### Bismuth-doped crystals and their change in volume per atom and distance to the site's neighbours

Below are 15 bismuth-doped crystals. We calculated their change in volume per atom and distance to the site's neighbours with GFN1-xTB, using tblite 0.8.0.

| crystal | crystal structure | defect | change in volume (%) | mean distance to neighbours (Å) |
|---|---|---|---|---|
| Ti4C3N | Pm-3m | Bi-doped, cell of 32 atoms | 1.709 | 2.23 |
| Si2GeN4 | Imma | Bi-doped, cell of 28 atoms | 4.239 | 2.25 |
| Ti3MoCN3 | Amm2 | Bi-doped, cell of 32 atoms | 3.699 | 2.33 |
| HfTi3CN3 | R3m | Bi-doped, cell of 32 atoms | 1.814 | 2.33 |
| Be4Se3S | P-43m | Bi-doped, cell of 32 atoms | 3.782 | 2.43 |
| AlAs | zinc blende | Bi-doped, cell of 54 atoms | 2.437 | 2.57 |
| GaAlAs2 | Cm | Bi-doped, −0.8% biaxial strain in the (100) plane, cell of 32 atoms | 1.289 | 2.64 |
| Al3Ga4As7 | R3m | Bi-doped, cell of 42 atoms | 3.158 | 2.65 |
| Si5Sn | P3m1 | Bi-doped, cell of 24 atoms | 0.552 | 2.66 |
| Si5Ge3 | Pmm2 | Bi-doped, +1.5% biaxial strain in the (001) plane, cell of 32 atoms | 1.108 | 2.67 |
| GeSn | zinc blende | Bi-doped, cell of 32 atoms | 1.008 | 2.69 |
| Si3Ge4Sn | Cm | Bi-doped, cell of 32 atoms | 1.613 | 2.70 |
| SiSn | R3m | Bi-doped, cell of 30 atoms | 0.938 | 2.75 |
| Si4Ge7Sn | P3m1 | Bi-doped, cell of 36 atoms | 1.510 | 2.78 |
| W3MoSe5S3 | P3m1 | Bi-doped, cell of 36 atoms | 0.529 | 3.00 |

The change in volume per atom is largest for Bi-doped Si2GeN4 (4.239 %) and smallest for Bi-doped W3MoSe5S3 (0.529 %). Crystals with a larger change in volume per atom tend to have a smaller distance to the site's neighbours. Compare Bi-doped Si4Ge7Sn (change in volume per atom 1.510 %, distance to the site's neighbours 2.78 Å) with Bi-doped Si5Sn (change in volume per atom 0.552 %, distance to the site's neighbours 2.66 Å). Bi-doped Si4Ge7Sn has the larger change in volume per atom, yet the larger distance to the site's neighbours. Of the crystals listed, 5 contain tin. Their change in volume per atom averages 1.124 %, against 2.376 % for the others.